## Crystals of three elements: calculated minimum direct gap, volume per atom and density

The table below lists the minimum direct gap, volume per atom and density of 14 crystals of three elements, calculated with PBE+D3(BJ) in VASP. Unlike the other columns, the mean atomic mass requires no calculation, as it is fixed by the formula.

| crystal | mean atomic mass (u) | minimum direct gap (eV) | volume per atom (Å³) | density (g/cm³) |
|---|---|---|---|---|
| BiTeI (P2_1/c) | 154.49 | 1.085 | 38.2 | 6.7 |
| InAuBr4 (C2/m) | 105.23 | 0.553 | 29.4 | 5.9 |
| Sn5Se9S (P3m1) | 89.09 | 0.756 | 25.3 | 5.9 |
| AlIn2As3 (P3m1) | 80.23 | 0.202 | 26.5 | 5.0 |
| Hf3SnS8 (P-3m1) | 75.89 | 1.627 | 21.8 | 5.8 |
| WMoS4 (Pmma) | 68.01 | 1.428 | 17.3 | 6.5 |
| ZnSn7O8 (Pmm2) | 64.02 | 1.396 | 17.4 | 6.1 |
| Bi3As5O12 (P1) | 59.68 | 2.675 | 16.4 | 6.0 |
| SiPbO3 (Cmcm) | 56.66 | 1.328 | 11.2 | 8.4 |
| SrSnO3 (P6_3mc) | 50.87 | 2.343 | 16.6 | 5.1 |
| NaInCl4 (C2/m) | 46.60 | 3.233 | 25.5 | 3.0 |
| BSbN2 (R3) | 40.15 | 2.454 | 15.4 | 4.3 |
| AlPO4 (I-42m) | 20.33 | 5.560 | 12.2 | 2.8 |
| LiH2N (Pccn) | 5.74 | 3.270 | 7.1 | 1.3 |

In terms of minimum direct gap, the extremes are AlPO4 (5.560 eV) and AlIn2As3 (0.202 eV). On the whole, the minimum direct gap tends to fall as the mean atomic mass rises. For BiTeI and AlIn2As3 the pattern is reversed: BiTeI has the higher mean atomic mass (154.49 u vs 80.23 u) but the larger minimum direct gap (1.085 eV vs 0.202 eV).